We calculate the electron affinity and ionisation energy of 6 single layers with RPBE in GPAW 26.7.0 and collect the values in the table below.

\begin{tabular}{lrr}
\hline
crystal & electron affinity (eV) & ionisation energy (eV) \\
\hline
B3P2N & 3.4 & 4.38 \\
MgPbO2 & 2.1 & 4.52 \\
Al3P2N & 2.9 & 4.70 \\
Ga3P2N & 4.1 & 4.85 \\
ZrSeS & 5.0 & 5.89 \\
SnSe2 & 5.2 & 6.04 \\
\hline
\end{tabular}

SnSe2 has the largest electron affinity in the table, 5.2 eV, and MgPbO2 the smallest, 2.1 eV. A higher ionisation energy tends to go with a larger electron affinity. Compare MgPbO2 with B3P2N: MgPbO2 has the higher ionisation energy (4.52 eV versus 4.38 eV) but the smaller electron affinity (2.1 eV versus 3.4 eV).